For 9 crystals of space group P-3m1 that contain sulfur we calculated band gap, mean nearest-neighbour distance and density with r2SCAN+D3(BJ)-ATM, using the unnamed plane-wave code, and collected the results in the table. The mean atomic mass is not a result of the calculations. It follows directly from the formula.

```
crystal,band gap (eV),mean atomic mass (u),mean nearest-neighbour distance (Å),density (g/cm³)
In2SeS,1.1,85.17,2.58,5.016
HfSn3S8,1.1,65.92,2.56,4.718
Hf3SnS8,0.1,75.89,2.55,5.522
ZrTiS4,0.6,44.56,2.50,3.500
HfTiS4,0.6,59.10,2.48,4.681
In2SeS2,0.0,74.55,2.48,4.535
Ga2SeS2,0.0,56.51,2.29,4.146
Al2SeS2,1.0,39.41,2.26,2.926
V2Pd3S8,1.1,52.12,2.18,3.857
```

There is a tendency for the density to be higher in crystals whose mean atomic mass is higher. Compare In2SeS with Hf3SnS8. With 85.17 u, In2SeS has a higher mean atomic mass than Hf3SnS8 (75.89 u), and still its density of 5.016 g/cm³ is lower than that of Hf3SnS8, which is 5.522 g/cm³. For In2SeS the volume per atom is 28.20 Å³, and for Hf3SnS8 it is 22.82 Å³. This is why In2SeS ends up less dense, even with the heavier atoms. Replacing one element by its heavier group neighbours, as in Al2SeS2 2.926 g/cm³, Ga2SeS2 4.146 g/cm³, In2SeS2 4.535 g/cm³, increases the density each time.